This update covers 16 point defects in crystals that contain nitrogen, with the maximum atomic spin moment and maximum gap near the Fermi level of each calculated with PBEsol in VASP.

| crystal | crystal structure | defect | max. spin moment of an atom (μB) | max. gap near the Fermi level (eV) |
|---|---|---|---|---|
| GaN | wurtzite | Eu-doped, cell of 36 atoms | 6.053 | 1.34 |
| Si2GeN4 | P2_1/m | Si vacancy (site 2 of 2), cell of 41 atoms | 0.715 | 2.89 |
| Mg3MoN4 | Pmn2_1 | S-doped, cell of 32 atoms | 0.572 | 2.48 |
| GaAlN2 | P-4m2 | N interstitial, cell of 33 atoms | 0.424 | 0.98 |
| Hf5GeN8 | Pm | 6.25% C | 0.369 | 0.96 |
| Sr2NCl | R-3m | Sr vacancy, +1% biaxial strain in the (0001) plane, cell of 27 atoms | 0.356 | 1.96 |
| NaLi3H8N4 | I-4 | Li vacancy (6-fold site), cell of 31 atoms | 0.320 | 1.80 |
| Ge2SiN4 | Cc | N interstitial, cell of 29 atoms | 0.311 | 0.89 |
| ScIn3N4 | P3m1 | C-doped, cell of 32 atoms | 0.307 | 0.42 |
| AlN | wurtzite | 5.56% C, −0.5% biaxial strain in the (0001) plane | 0.278 | 3.57 |
| ScAl2N3 | Cm | 5.56% C | 0.278 | 2.46 |
| GaAl3N4 | P3m1 | C-doped, +3% biaxial strain in the (0001) plane, cell of 32 atoms | 0.249 | 2.59 |
| Si3Ge3N8 | R-3m | 3.12% C | 0.242 | 1.69 |
| YAl4GaN6 | Cm | N vacancy (site 1 of 6), cell of 35 atoms | 0.168 | 0.99 |
| ScAl4InN6 | P3m1 | N vacancy (site 5 of 6), cell of 35 atoms | 0.153 | 1.23 |
| LiNO3 | R-3c | Li vacancy, cell of 39 atoms | 0.052 | 3.04 |

At the top end of the maximum gap near the Fermi level column is AlN with 5.56% C (3.57 eV), and at the bottom end is C-doped ScIn3N4 (0.42 eV). We see no clear relation between the maximum gap near the Fermi level and the maximum atomic spin moment in this table.